Calculated minimum direct gaps of crystals of two elements

For this report I calculated the minimum direct gaps of 11 crystals of two elements with optB88-vdW, using VASP 6.6.1, and the results are collected in the table. All structures were taken from an earlier relaxation with PBE. The mean atomic mass follows from the formula of each crystal and was not obtained from the calculations.

| crystal | structure | mean atomic mass (u) | minimum direct gap (eV) |
|---|---|---|---|
| SiO2 | P2_12_12_1 | 20.0 | 5.38 |
| SiO2 | I4/mmm | 20.0 | 5.08 |
| SiO2 | P6_222 | 20.0 | 5.53 |
| Ge3N4 | P6_3/m | 39.1 | 1.67 |
| ZrO2 | rutile | 41.1 | 3.57 |
| Si7Ge5 | P3m1 | 46.6 | 0.68 |
| In2O3 | Ia-3 | 55.5 | 0.91 |
| AgP2 | P2_1/c | 56.6 | 0.70 |
| Ta2O5 | Pbam | 63.1 | 2.96 |
| SiSn | R3m | 73.4 | 0.28 |
| SnS | Pnma | 75.4 | 1.17 |

I found the largest minimum direct gap for SiO2 (P6_222), at 5.53 eV, while the smallest belongs to SiSn, at 0.28 eV. When I compared the mean atomic mass with the minimum direct gap, a higher mean atomic mass was most of the time linked to a smaller minimum direct gap.

An example that breaks the pattern is Ta2O5 compared with Si7Ge5. Its mean atomic mass (63.1 u) is higher than that of Si7Ge5 (46.6 u), and still its minimum direct gap (2.96 eV) is larger than the 0.68 eV of Si7Ge5. The mean minimum direct gap is 3.90 eV among the 6 crystals that contain oxygen and 0.90 eV among those that do not.